**Point defects in crystals that contain zirconium: density of states near the Fermi level, change in volume per atom and distance to the site's neighbours**

For 16 point defects in crystals that contain zirconium, the table gives the density of states near the Fermi level, change in volume per atom and distance to the site's neighbours, as calculated with PBEsol in VASP.

<table>
<tr><th>crystal</th><th>crystal structure</th><th>defect</th><th>DOS within 0.4 eV of the Fermi level (states/eV per atom)</th><th>change in volume (%)</th><th>mean distance to neighbours (Å)</th></tr>
<tr><td>ZrCo2</td><td>cubic Laves</td><td>25% Mo</td><td>1.09</td><td>9.472</td><td>2.44</td></tr>
<tr><td>Zr3CN</td><td>R3c</td><td>25% S</td><td>0.54</td><td>3.308</td><td>2.46</td></tr>
<tr><td>Zr6CN5</td><td>P-3m1</td><td>5% S</td><td>0.31</td><td>1.835</td><td>2.46</td></tr>
<tr><td>ZrVC2</td><td>R-3m</td><td>Ta-doped, cell of 28 atoms</td><td>0.40</td><td>1.756</td><td>2.18</td></tr>
<tr><td>ZrTi2PtSi4</td><td>Pm</td><td>Au-doped, cell of 32 atoms</td><td>0.58</td><td>1.597</td><td>2.69</td></tr>
<tr><td>Zr2HfN3</td><td>P-3m1</td><td>F-doped, cell of 24 atoms</td><td>0.34</td><td>1.291</td><td>2.42</td></tr>
<tr><td>Zr4Ti4N5</td><td>P-4m2</td><td>20% C</td><td>0.57</td><td>1.244</td><td>2.20</td></tr>
<tr><td>ZrNbCN</td><td>R3m</td><td>25% B</td><td>0.33</td><td>1.200</td><td>2.27</td></tr>
<tr><td>Zr2CS</td><td>P6_3/mmc</td><td>25% Cl</td><td>0.30</td><td>0.941</td><td>2.80</td></tr>
<tr><td>Zr2Hf5N7</td><td>R-3m</td><td>4.76% C</td><td>0.30</td><td>0.394</td><td>2.25</td></tr>
<tr><td>Zr3CN2</td><td>I4/mmm</td><td>25% O</td><td>0.28</td><td>−0.088</td><td>2.32</td></tr>
<tr><td>ZrCuSiAs</td><td>P4/nmm</td><td>Hf-doped, cell of 32 atoms</td><td>0.19</td><td>−0.199</td><td>2.76</td></tr>
<tr><td>ZrNi2</td><td>cubic Laves</td><td>6.25% Fe</td><td>1.03</td><td>−0.208</td><td>2.43</td></tr>
<tr><td>ZrTiN2</td><td>P4/mmm</td><td>25% Hf</td><td>0.42</td><td>−0.587</td><td>2.18</td></tr>
<tr><td>Zr3TaAl2C2</td><td>P3m1</td><td>N-doped, cell of 32 atoms</td><td>0.36</td><td>−0.774</td><td>2.25</td></tr>
<tr><td>ZrFe2</td><td>cubic Laves</td><td>25% Ta</td><td>1.05</td><td>−2.231</td><td>2.86</td></tr>
</table>

Density of states near the Fermi level and change in volume per atom appear unrelated in these data. Change in volume per atom: maximum 9.472 % (ZrCo2 with 25% Mo), minimum −2.231 % (ZrFe2 with 25% Ta).